# Change in volume per atom and distance to the site's neighbours of point defects in crystals that contain zinc

The following table gives the change in volume per atom and distance to the site's neighbours for 14 point defects in crystals that contain zinc. Every entry is the result of a PBEsol calculation performed with the unnamed code.

| crystal | crystal structure | defect | change in volume (%) | mean distance to neighbours (Å) |
|---|---|---|---|---|
| MgZn3O4 | Pm | Al-doped, cell of 32 atoms | 0.057 | 1.80 |
| MgZnO2 | Pmc2_1 | Cu-doped, cell of 32 atoms | -0.121 | 1.98 |
| ZnGeN2 | Pna2_1 | Cu-doped, cell of 32 atoms | -0.211 | 2.02 |
| ZnO | R3m | 20% In | 7.487 | 2.17 |
| Zn2Ni2SbAs | P4mm | P-doped, cell of 24 atoms | 1.222 | 2.33 |
| Cu2ZnSnS4 | Pmn2_1 | As-doped, cell of 32 atoms | 0.866 | 2.40 |
| Zn2TeSe | P-4m2 | As-doped, cell of 32 atoms | -0.371 | 2.40 |
| CaZnO2 | P3m1 | 4.17% Cl | 2.520 | 2.42 |
| Mg2Zn2SeS3 | P3m1 | Sb-doped, cell of 32 atoms | 1.416 | 2.55 |
| Mg2Zn3S5 | R3m | In-doped, cell of 40 atoms | 1.368 | 2.57 |
| Zn4Cd8Te4Se5S3 | P1 | 6.25% Au | -0.971 | 2.69 |
| Zn3Pt3Ge2 | Pm | Mg-doped, cell of 32 atoms | 0.000 | 2.69 |
| Mg2Zn2Hg3Te7 | Cm | 7.14% Sb | -0.329 | 2.70 |
| ZnCu2GeTe4 | I-42m | In-doped, cell of 32 atoms | 2.056 | 2.82 |

Of the crystals in the table, In-doped ZnCu2GeTe4 has the largest distance to the site's neighbours, 2.82 Å, and Al-doped MgZn3O4 the smallest, 1.80 Å. I have looked for a pattern linking distance to the site's neighbours and change in volume per atom in these data and found none that is clear. The 4 crystals that contain oxygen have a mean distance to the site's neighbours of 2.09 Å, the others one of 2.52 Å.